## Young's modulus, transverse speed of sound, Drude plasma energy and elastic constant C12 in a set of crystals that contain cobalt

For 8 crystals that contain cobalt, I calculated Young's modulus, transverse speed of sound, Drude plasma energy and elastic constant C12 with PBEsol in VASP, and the table collects them.

| crystal | structure | Young's modulus (GPa) | transverse speed of sound (km/s) | Drude plasma energy (eV) | C12 (GPa) |
|---|---|---|---|---|---|
| NbCo2Rh | P4/mmm | 377.0 | 3.78 | 4.8 | 207.10 |
| Al2CoRu | Heusler | 301.4 | 4.07 | 5.7 | 136.57 |
| Co2NiIr | P4/mmm | 330.9 | 3.11 | 6.0 | 182.67 |
| In2Co | I4/mcm | 110.1 | 2.32 | 5.4 | 64.36 |
| Co2RuMo | P4/mmm | 422.5 | 3.92 | 5.1 | 256.05 |
| MnCoSb | half-Heusler | 159.7 | 2.71 | 3.6 | 97.45 |
| CoNiSi2 | P4/mmm | 126.3 | 2.58 | 5.4 | 208.09 |
| CoPd3 | Cu3Au type | 209.5 | 2.62 | 6.4 | 174.13 |

For these crystals, knowing the Drude plasma energy tells you little about the transverse speed of sound. The highest Drude plasma energy in the table belongs to CoPd3 at 6.4 eV, and the lowest to MnCoSb at 3.6 eV.